### Crystals of space group Pmn2_1 compared by formation energy, volume per atom and density

Below are the formation energy, volume per atom and density of 9 crystals of space group Pmn2_1, all calculated in Quantum ESPRESSO at the PBEsol level.

| crystal | formation energy (eV/atom) | volume per atom (Å³) | density (g/cm³) |
|---|---|---|---|
| SnSiO4 | -2.1369 | 9.94 | 5.87 |
| YTi2AgO6 | -2.7964 | 11.06 | 5.83 |
| TaWN2 | -0.5692 | 12.15 | 13.42 |
| NbNF | -1.7078 | 12.56 | 5.55 |
| PtIrSi2 | -0.7879 | 14.42 | 12.76 |
| ZrSiSnC | 0.0376 | 16.67 | 6.23 |
| Ca6AsPN2 | -1.1567 | 20.60 | 3.02 |
| GaInP2 | -0.2745 | 22.56 | 4.53 |
| CdPbS2 | -0.4977 | 23.59 | 6.75 |

- Of all entries, CdPbS2 has the largest volume per atom, at 23.59 Å³, while SnSiO4 has the smallest, at 9.94 Å³.
- The formation energy mostly rises with the volume per atom: a larger volume per atom tends to come with a higher formation energy.
- Ca6AsPN2 goes against this: its volume per atom is larger than that of TaWN2 (20.60 Å³ against 12.15 Å³), yet its formation energy is lower (-1.1567 eV/atom against -0.5692 eV/atom).